Computed surface energy and band gap of films with (11-20) faces

We compute the surface energy and band gap of 12 films with (11-20) faces with PBEsol, using VASP, and collect the results in the table.

| crystal | crystal structure | film | surface energy (J/m²) | band gap (eV) |
|---|---|---|---|---|
| NiSnSb2(11-20) | R3m | 8.4 Å | 0.1 | 0.00 |
| ScInCu(11-20) | P6_3/mmc | 6.7 Å | 1.5 | 0.00 |
| LiRh(11-20) | WC type | 7.9 Å | 1.8 | 0.00 |
| GaAgTeSe(11-20) | P3m1 | 9.6 Å | -0.1 | 0.79 |
| AlAgTe2(11-20) | P3m1 | 6.6 Å | 0.2 | 0.51 |
| FePdSi4(11-20) | R-3m | 3.8 Å | 1.6 | 0.00 |
| NiCu(11-20) | R-3m | 5.0 Å | 2.4 | 0.00 |
| ZnSnSbAs(11-20) | R3m | 6.4 Å | 0.6 | 0.00 |
| CuH(11-20) | wurtzite | 7.1 Å | 0.5 | 0.77 |
| BaTlSiH(11-20) | P3m1 | 11.3 Å | 0.7 | 0.32 |
| Al6NiPt3(11-20) | P3m1 | 8.3 Å | 1.7 | 0.00 |
| LiOsO3(11-20) | R3c | 10.1 Å | 1.4 | 0.00 |

Crystals with a higher surface energy mostly have a smaller band gap. BaTlSiH(11-20) and NiSnSb2(11-20) run against this tendency: BaTlSiH(11-20) has the higher surface energy of the two (0.7 J/m² against 0.1 J/m²), yet its band gap, 0.32 eV, is larger than that of NiSnSb2(11-20), 0.00 eV. NiCu(11-20) shows the highest surface energy in the table (2.4 J/m²), while GaAgTeSe(11-20) shows the lowest (-0.1 J/m²).